This memo reports the density, minimum optical phonon frequency and maximum zone-centre phonon frequency without LO shift of 14 crystals of two elements. All values were calculated with SevenNet-0 using SevenNet 0.13.0.

| crystal | structure | density (g/cm³) | min. optical phonon at Γ (cm⁻¹) | max. phonon at Γ, no LO shift (cm⁻¹) |
|---|---|---|---|---|
| Al2Mo | I4/mmm | 5.379 | 170 | 285 |
| GeO2 | rutile | 5.941 | 159 | 776 |
| NbMo2 | I4/mmm | 9.424 | 124 | 190 |
| ZnO | P4_2/mmc | 5.513 | 117 | 556 |
| In2Pt | antifluorite | 10.335 | 108 | 110 |
| V4N | Pm-3m | 6.184 | 103 | 529 |
| Co3Rh | Cmc2_1 | 9.965 | 102 | 262 |
| Cu3Pt2 | P-3m1 | 12.428 | 75 | 229 |
| NiF2 | rutile | 4.663 | 71 | 458 |
| Hf2P | P-62m | 11.909 | 52 | 378 |
| CoAg2 | CdI2 type | 9.794 | 51 | 199 |
| VO2 | rutile | 4.423 | 15 | 583 |
| Zr3Au4 | R-3 | 12.563 | 12 | 156 |
| GaRu3 | Cu3Au type | 11.092 | -31 | 188 |

- The density ranges from 4.423 g/cm³ for VO2 to 12.563 g/cm³ for Zr3Au4.
- In general, crystals with a higher maximum zone-centre phonon frequency without LO shift have a lower density, although the relation is not strict.
- One exception is Hf2P, compared with NbMo2. Although the maximum zone-centre phonon frequency without LO shift of Hf2P is higher (378 cm⁻¹ against 190 cm⁻¹), its density (11.909 g/cm³) is higher than that of NbMo2 (9.424 g/cm³).
- A second exception is given by GeO2 and NiF2. Of the two, the higher maximum zone-centre phonon frequency without LO shift belongs to GeO2 (776 cm⁻¹, against 458 cm⁻¹ for NiF2), while its density of 5.941 g/cm³ is nonetheless higher than the 4.663 g/cm³ of NiF2.
- Averaged over the 3 crystals that contain oxygen, the density is 5.292 g/cm³. For the others, the average is 9.431 g/cm³.

Negative values in the phonon frequency table should be read as imaginary frequencies. Their presence means that the structure, as given, is not stable.